Crystals that contain ruthenium: density of states near the Fermi level, density and volume per atom

This table collects calculated density of states near the Fermi level, density and volume per atom for 15 crystals that contain ruthenium, obtained with AM05 in SIESTA. The mean atomic mass in the table is not a calculated result but follows directly from the formula. These calculations do not show whether all of these crystals can be made, and some of them exist only on paper.

| crystal | structure | mean atomic mass (u) | DOS within 0.2 eV of the Fermi level (states/eV per atom) | density (g/cm³) | volume per atom (Å³) |
|---|---|---|---|---|---|
| Al2RuBiO6 | R3 | 46.00 | 0.45 | 7.3 | 10.53 |
| Sc2RuBiO6 | R3 | 49.60 | 0.46 | 6.6 | 12.46 |
| Sr2HfRuO6 | I4/m | 55.08 | 0.29 | 7.2 | 12.77 |
| TiAlNiRu | P4mm | 58.65 | 0.38 | 7.4 | 13.16 |
| Ba2TaRuO6 | Fm-3m | 65.27 | 0.45 | 8.2 | 13.15 |
| FeRuBi2O6 | R3 | 67.09 | 0.66 | 9.1 | 12.18 |
| Ti2RuMo | Heusler | 73.19 | 0.94 | 8.3 | 14.69 |
| Pd3RuSi2Ge2 | Pm | 77.72 | 0.27 | 8.7 | 14.80 |
| BaRu2P2 | I4/mmm | 80.28 | 0.32 | 6.9 | 19.33 |
| LaRu2P2 | I4/mmm | 80.60 | 0.48 | 7.9 | 17.04 |
| FeRu2Sn | Heusler | 94.17 | 0.69 | 10.7 | 14.62 |
| TiAgPtRu | F-43m | 112.97 | 1.05 | 12.5 | 14.98 |
| GaAgPtRu | F-43m | 118.44 | 0.93 | 13.4 | 14.72 |
| TaRuWMo | F-43m | 140.45 | 0.76 | 15.1 | 15.41 |
| Ta3Ru2W | P4/mmm | 154.80 | 0.65 | 16.2 | 15.84 |

The density ranges from 6.6 g/cm³ for Sc2RuBiO6 to 16.2 g/cm³ for Ta3Ru2W. Crystals with a higher mean atomic mass mostly have a higher density as well. BaRu2P2 and Ba2TaRuO6 break the pattern. The mean atomic mass is 80.28 u for BaRu2P2 and 65.27 u for Ba2TaRuO6, yet the density of BaRu2P2, 6.9 g/cm³, is lower than the 8.2 g/cm³ of Ba2TaRuO6. The atoms of BaRu2P2 take up more room than those of Ba2TaRuO6, at 19.33 Å³ against 13.15 Å³. This is why BaRu2P2 is the less dense of the two, even though its atoms are heavier. On average, the density is 13.2 g/cm³ for the 3 crystals that contain tantalum and 8.8 g/cm³ for the rest.